For 11 crystals of three elements we calculated the mean nearest-neighbour distance, formation energy and density with HSE06 in the unnamed code, and the results are in the table below. Unlike the other columns, the mean atomic mass needs no calculation beyond the formula.

\begin{tabular}{lrrrrr}
\hline
crystal & structure & mean atomic mass (u) & mean nearest-neighbour distance (Å) & formation energy (eV/atom) & density (g/cm³) \\
\hline
InMoO4 & Cmmm & 46 & 1.967 & -1.76 & 6.379 \\
Sr2CuO3 & Immm & 48 & 2.132 & -2.06 & 5.481 \\
BaMoO4 & I4\_1/a & 50 & 1.927 & -2.58 & 4.880 \\
Cu8SeO3 & F-43m & 53 & 1.906 & -0.31 & 5.627 \\
Zr4CN2 & I-4m2 & 58 & 2.253 & -1.37 & 6.854 \\
BaNiS3 & P6\_3/mmc & 58 & 2.471 & -1.04 & 4.476 \\
Zr2Nb4C3 & P-3m1 & 66 & 2.212 & -0.64 & 7.361 \\
CoNiGe2 & Pmc2\_1 & 66 & 2.312 & -0.17 & 8.449 \\
V2FeW & Heusler & 85 & 2.559 & 0.22 & 10.986 \\
Hf2GaC & P6\_3/mmc & 110 & 2.436 & -0.87 & 11.154 \\
TiTa2W & Heusler & 148 & 2.808 & 0.01 & 14.458 \\
\hline
\end{tabular}

In terms of formation energy, BaMoO4 sits at the low end with −2.58 eV/atom and V2FeW at the high end with 0.22 eV/atom. On the whole, the mean atomic mass and the formation energy go up together: a higher mean atomic mass tends to come with a higher formation energy. Hf2GaC and CoNiGe2 do not follow this. The mean atomic mass of Hf2GaC is higher (110 u versus 66 u), but its formation energy of −0.87 eV/atom is lower than the −0.17 eV/atom of CoNiGe2. The 4 crystals that contain oxygen have a mean formation energy of −1.68 eV/atom, the others one of −0.55 eV/atom.